We calculated the density of states near the Fermi level and work function of 9 films that contain phosphorus with PBEsol, using GPAW 26.7.0, and collected the results in the table below.

| crystal | crystal structure | film | DOS within 0.2 eV of the Fermi level (states/eV per atom) | work function (eV) |
|---|---|---|---|---|
| TaP(11-20) | WC type | 13.1 Å | 0.4 | 4.23 |
| CaCoNiP2(100) | I-4m2 | 7.7 Å | 0.6 | 3.98 |
| VP(10-10) | NiAs type | 10.7 Å | 0.9 | 4.80 |
| Nb2GeAsP2(100) | – | 8 Å, Ge at the surface | 0.5 | 4.02 |
| Co2P(001) | Pnma | 13.1 Å | 1.2 | 4.96 |
| TiP(11-20) | P6_3/mmc | 5.2 Å | 0.6 | 4.39 |
| Al5As3P2(11-20) | – | 9 Å, P at the surface | 0.3 | 5.22 |
| W3P2C(11-20) | – | 10 Å, C at the surface | 0.5 | 4.48 |
| MoAsP(010) | Cmc2_1 | 5.7 Å | 0.8 | 4.86 |

Looking at the density of states near the Fermi level, Co2P(001) comes out on top with 1.2 states/eV per atom, and Al5As3P2(11-20) comes last with 0.3 states/eV per atom. In this table there is no clear relation between the density of states near the Fermi level and the work function.